We consider 14 crystals that contain silicon. Their elastic constant C13 and density were calculated at the PET-OMat-S level with UPET 0.3.1 and are listed in the table.

| crystal | C13 (GPa) | density (g/cm³) |
|---|---|---|
| SiGeSn3 (R3m) | 20 | 4.980 |
| Si5Sn3 (R3m) | 27 | 3.978 |
| Si3Ge (P3m1) | 28 | 3.080 |
| SrTi2Si2 (P-3m1) | 39 | 3.311 |
| Cu2HgSiSe4 (I-4) | 49 | 5.973 |
| MnCrIr6Si8 (R3) | 69 | 11.350 |
| TaSi6C7 (R3m) | 78 | 4.666 |
| MoSiGe (P4/nmm) | 79 | 7.514 |
| Co3Pt2Si10 (I4/mmm) | 123 | 6.658 |
| V2CoNi2Si4 (P3m1) | 128 | 5.327 |
| V6AlSiC4 (P-6m2) | 134 | 5.221 |
| NbNiRuSi2 (I-4m2) | 147 | 7.300 |
| HfCoWSi2 (I-4m2) | 156 | 10.493 |
| WMoSiC (P3m1) | 177 | 10.524 |

- The elastic constant C13 and the density broadly rise together: a higher elastic constant C13 usually goes with a higher density.
- An example that departs from the trend is V6AlSiC4. Its elastic constant C13 of 134 GPa lies above the 69 GPa of MnCrIr6Si8, yet its density is lower: 5.221 g/cm³ against 11.350 g/cm³.
- The values of the density span a range between Si3Ge, at 3.080 g/cm³, and MnCrIr6Si8, at 11.350 g/cm³.